## Films that contain germanium: work function, surface energy and mean nearest-neighbour distance

For 15 films that contain germanium, the work function, surface energy and mean nearest-neighbour distance were calculated with PBE in GPAW, and the results are collected in the table.

\begin{tabular}{lrrrrr}
\hline
crystal & crystal structure & film & work function (eV) & surface energy (J/m²) & mean nearest-neighbour distance (Å) \\
\hline
GePb(110) & zinc blende & 18.2 Å & 4.28 & 0.52 & 2.78 \\
CoPtSiGe(100) & P2\_1 & 14.4 Å & 4.66 & 0.68 & 2.38 \\
Mg2GeSe3(11-20) & P-3m1 & 5.9 Å & 4.38 & 0.68 & 2.69 \\
NiGe(010) & Pmmn & 5.0 Å & 4.33 & 1.09 & 2.38 \\
MnGe(001) & P2\_13 & 4.8 Å & 4.51 & 1.21 & 2.45 \\
CoGe(001) & P2\_13 & 4.6 Å & 4.52 & 1.24 & 2.35 \\
CoNiGe2(100) & Pmn2\_1 & 3.4 Å & 4.49 & 1.27 & 2.32 \\
NiIrRu2Ge2(001) & P-4m2 & 6.2 Å & 4.49 & 1.40 & 2.62 \\
Co2SiGe(100) & P2\_1 & 18.1 Å & 4.51 & 1.45 & 2.34 \\
HfTiSi2Ge2(100) & C2 & 6.6 Å & 4.13 & 1.54 & 2.63 \\
Ni2SiGe(100) & Pmn2\_1 & 5.1 Å & 4.52 & 1.55 & 2.29 \\
Mn2FeGe(100) & Ama2 & 8.3 Å & 4.58 & 1.82 & 2.50 \\
Re2SiGe(100) & P2\_1 & 9.7 Å & 4.46 & 1.85 & 2.48 \\
WMoSi3Ge(010) & Amm2 & 6.9 Å & 4.30 & 2.04 & 2.55 \\
WSiGe(100) & I4mm & 9.9 Å & 4.82 & 2.24 & 2.61 \\
\hline
\end{tabular}

The surface energy ranges from 0.52 J/m² for GePb(110) to 2.24 J/m² for WSiGe(100). In this table, the surface energy and the work function show no clear relation to each other. On average, the surface energy is 1.62 J/m² for the 7 crystals that contain silicon and 1.15 J/m² for the rest.